Calculations with HSE06 in the unnamed code were carried out for 9 films that contain oxygen. The table lists the resulting maximum atomic spin moment and ionisation energy. The geometries used were taken from prior relaxations with r2SCAN.

```
crystal          crystal structure    film  max. spin moment of an atom (μB)  ionisation energy (eV)
Sr2FeCuSO3(100)             P4/nmm   9.6 Å                              4.05                   3.660
Sr2FeO3(001)                  Immm  12.4 Å                              3.53                   2.391
Ba2FeBiO6(110)               Fm-3m   5.8 Å                              2.48                   6.405
TaCrO4(110)                 I4_1md   9.3 Å                              2.42                   8.091
Mg4NiO5(100)                  C2/m   8.6 Å                              1.67                   4.047
CaVO3(100)                    Pnma  10.6 Å                              1.43                   4.864
Ba3IrO6(010)                  C2/m   6.0 Å                              1.31                   4.399
VO2(101)                  P4_2/mnm   9.5 Å                              1.30                   5.826
Nb2Cu3O8(010)                  P-1  14.4 Å                              0.76                   2.816
```

The upper end of the maximum atomic spin moment range was 4.05 μB, for Sr2FeCuSO3(100). The lower end was 0.76 μB, for Nb2Cu3O8(010). Across these crystals, the ionisation energy gave no useful indication of the maximum atomic spin moment. Of the entries, 3 contain iron. Their mean maximum atomic spin moment was 3.35 μB, against 1.48 μB for the others.